We look at 9 crystals that contain lithium. Their transverse speed of sound and volume per atom were calculated with PBEsol. The code was VASP 6.6.1.

| crystal | structure | transverse speed of sound (km/s) | volume per atom (Å³) |
|---|---|---|---|
| Li2S | P6_3/mmc | 3.87 | 15.303 |
| Li2HgI4 | P-42m | 1.03 | 35.243 |
| Li9BiSb2 | Immm | 2.54 | 17.502 |
| SrLi3 | Fm-3m | 1.05 | 29.394 |
| KLiTa2O6 | Fm-3m | 4.22 | 12.438 |
| Li5TiAs2N | P4/mmm | 3.93 | 13.405 |
| CaLiH3 | cubic perovskite | 5.60 | 9.160 |
| Li3VO4 | I-42m | 3.66 | 10.520 |
| Na7LiS4 | P-43m | 3.03 | 22.046 |

Li2HgI4 has the largest volume per atom, at 35.243 Å³. CaLiH3 has the smallest, at 9.160 Å³. There is a tendency here. A larger volume per atom mostly means a lower transverse speed of sound. The tendency does not hold for Li5TiAs2N and Li3VO4. The volume per atom is 13.405 Å³ for Li5TiAs2N and 10.520 Å³ for Li3VO4. The transverse speed of sound is 3.93 km/s for Li5TiAs2N and 3.66 km/s for Li3VO4, so higher for Li5TiAs2N.